Recorded below are the surface energy and mean nearest-neighbour distance of 16 films with (001) faces. Every value was calculated with PET-OMat-S+D3(BJ) using UPET.

```
crystal       crystal structure    film  surface energy (J/m²)  mean nearest-neighbour distance (Å)
RbCl(001)             rock salt  16.3 Å                   0.19                               3.2895
TaAgS3(001)                Pnma  18.4 Å                   0.32                               2.3734
Na3PS4(001)               I-43m   6.9 Å                   0.47                               2.3295
SnS2(001)                 Fd-3m   5.2 Å                   0.50                               2.4851
NaF(001)              rock salt  11.4 Å                   0.52                               2.3113
Ag2Te(001)               P2_1/c  15.2 Å                   0.74                               2.7908
Ga2AsP(001)                C2/m  13.4 Å                   1.00                               2.3971
RhSb2(001)               P2_1/c  12.0 Å                   1.25                               2.5797
TiO2(001)              I4_1/amd  12.0 Å                   1.34                               1.9405
ZrHfO4(001)                P2/c   5.3 Å                   1.40                               2.0606
LaScO3(001)                Pnma   8.5 Å                   1.44                               2.1234
GaBiO3(001)                Pcca  14.9 Å                   1.44                               1.9191
Al2Ru(001)                 Fddd   4.4 Å                   2.27                               2.5699
WMo2Si6(001)               C222  19.7 Å                   2.40                               2.5113
W2MoSi6(001)               C222  13.2 Å                   2.44                               2.4950
NiRuSi2(001)               P2_1  13.7 Å                   2.59                               2.3577
```

The surface energy ranges from 0.19 J/m² for RbCl(001) to 2.59 J/m² for NiRuSi2(001). Whether the mean nearest-neighbour distance is high or low tells little about the surface energy of these crystals. Dividing the table by whether the crystals contain silicon gives a mean surface energy of 2.48 J/m² for the 3 that do and 0.99 J/m² for those that do not.